# Calculated outward shift of the neighbours and maximum shift of a host atom for germanium vacancies in crystals that contain germanium

Recorded below are the outward shift of the neighbours and maximum shift of a host atom of 7 germanium vacancies in crystals that contain germanium. Every value was calculated with PET-MAD-S 1.6 using UPET 0.3.1.

```
crystal,crystal structure,defect,mean outward shift of neighbours (Å),max. shift of a host atom (Å)
Si4Ge3Sn,Pmm2,"Ge vacancy (next to 2 Ge and 2 Sn), cell of 31 atoms",-0.364,0.46
NbGe2,P6_222,"Ge vacancy, cell of 26 atoms",-0.025,0.20
GeSeS,–,"Ge vacancy, sheet, cell of 47 atoms",-0.025,1.16
Ge3N4,Fd-3m,"Ge vacancy (4-fold site), cell of 27 atoms",0.254,0.27
SiGe,C2/c,"Ge vacancy, cell of 31 atoms",-0.283,0.36
Si9Ge5,R3m,"Ge vacancy (site 2 of 5), cell of 41 atoms",-0.625,2.29
SiGe3,Imm2,"Ge vacancy (next to 4 Ge), cell of 31 atoms",-0.286,0.45
```

Of the crystals in the table, the Ge vacancy in Ge3N4 has the largest outward shift of the neighbours, at 0.254 Å, and the Ge vacancy in Si9Ge5 the smallest, at -0.625 Å. On the whole, the outward shift of the neighbours is smaller where the maximum shift of a host atom is larger. The tendency fails for the Ge vacancy in GeSeS relative to the Ge vacancy in SiGe3: the maximum shift of a host atom is larger for the Ge vacancy in GeSeS (1.16 Å, as against 0.45 Å), whereas the outward shift of the neighbours is larger (-0.025 Å, as against -0.286 Å).